# Crystals that contain tin: formation energy and mean nearest-neighbour distance

The table lists formation energy and mean nearest-neighbour distance for 11 crystals that contain tin, calculated with PBEsol in VASP. Mean atomic mass comes from the formula, not from the calculations.

```
crystal             formation energy (eV/atom)  mean atomic mass (u)  mean nearest-neighbour distance (Å)
Ba3SrSn2O8 (Amm2)                      -2.4896                  61.8                               2.2016
SnF2 (rutile)                          -2.1649                  52.2                               2.3662
W2GeSnO8 (Cmm2)                        -1.8095                  57.3                               1.9299
KLaSn2Se6 (P4/mmm)                     -0.7819                  88.9                               2.8420
HfSnSe4 (R-3m)                         -0.6224                 102.2                               2.7602
ZrSi2GeSn2N8 (Pm)                      -0.5403                  40.7                               1.8473
CoNiSnS4 (Cm)                          -0.4054                  52.1                               2.2359
CuAgAu4Sn6 (P3m1)                      -0.1629                 139.3                               2.7440
Cu3Ag3Sn2 (Amm2)                        0.0282                  94.0                               2.7102
Si5SnC2 (P-42m)                         0.3565                  35.4                               2.0897
WSn2 (P6_422)                           0.4167                 140.4                               2.8894
```

Crystals with a larger mean nearest-neighbour distance mostly have a higher mean atomic mass as well. The trend breaks for SnF2 and Ba3SrSn2O8. Although the mean nearest-neighbour distance of SnF2 is larger, at 2.3662 Å against 2.2016 Å, its mean atomic mass of 52.2 u is lower than the 61.8 u of Ba3SrSn2O8. The same holds for KLaSn2Se6 and CuAgAu4Sn6. With 2.8420 Å, KLaSn2Se6 has a larger mean nearest-neighbour distance than CuAgAu4Sn6 at 2.7440 Å, but its mean atomic mass of 88.9 u is lower than the value of 139.3 u found for CuAgAu4Sn6. The mean nearest-neighbour distance barely differs between CuAgAu4Sn6 (2.7440 Å) and Cu3Ag3Sn2 (2.7102 Å). The mean atomic mass does: 139.3 u against 94.0 u. The mean nearest-neighbour distance is largest for WSn2 at 2.8894 Å and smallest for ZrSi2GeSn2N8 at 1.8473 Å. Calculations of this kind do not show whether all of these crystals can be made. Some of them exist only on paper.